The following table gives the mean nearest-neighbour distance, ionisation energy and surface energy for 18 films with (11-20) faces. Every entry is the result of a PBEsol calculation performed with the unnamed plane-wave code.

```
crystal	crystal structure	film	mean nearest-neighbour distance (Å)	ionisation energy (eV)	surface energy (J/m²)
Pb5Te3Se2(11-20)	R-3m	4.5 Å	2.92	4.7	0.26
CdPbTe2(11-20)	R-3m	9.0 Å	2.86	4.8	0.29
K4ZnP2(11-20)	R-3m	8.4 Å	2.74	2.8	0.34
AlGaIn3Sb5(11-20)	R3m	6.8 Å	2.74	4.7	0.49
GaIn2Sb3(11-20)	P3m1	6.8 Å	2.73	4.6	0.47
GaInAs2(11-20)	P3m1	6.2 Å	2.50	5.3	0.53
GaIn2As3(11-20)	P3m1	4.2 Å	2.50	5.2	0.46
Cd3SeS2(11-20)	P-3m1	3.9 Å	2.49	5.3	0.47
ZnHgTeSe(11-20)	P3m1	4.3 Å	2.48	5.6	0.12
SrCaCu2P2(11-20)	P-3m1	6.0 Å	2.46	3.9	1.20
ZnCdSe2(11-20)	P3m1	10.3 Å	2.46	5.7	0.29
CaCuP(11-20)	P6_3/mmc	4.0 Å	2.39	3.8	1.21
GaInP2(11-20)	P3m1	4.0 Å	2.34	5.7	0.55
Gd2O3(11-20)	P-3m1	5.6 Å	2.20	3.5	1.46
GeSn5C4(11-20)	R3m	7.5 Å	2.19	4.6	1.17
Al2TeC(11-20)	R3m	12.7 Å	2.11	4.5	0.42
Sc2O3(11-20)	P-3m1	10.1 Å	2.02	4.9	1.62
WMoSi2C4(11-20)	P3m1	7.7 Å	1.88	4.9	2.25
```

The highest surface energy in the table belongs to WMoSi2C4(11-20) and the lowest to ZnHgTeSe(11-20). A larger mean nearest-neighbour distance goes, in most cases, with a lower surface energy. Consider AlGaIn3Sb5(11-20) and ZnCdSe2(11-20). The mean nearest-neighbour distance is 2.74 Å for AlGaIn3Sb5(11-20) and 2.46 Å for ZnCdSe2(11-20), so AlGaIn3Sb5(11-20) has the larger mean nearest-neighbour distance. Its surface energy, however, is higher: 0.49 J/m², as against 0.29 J/m².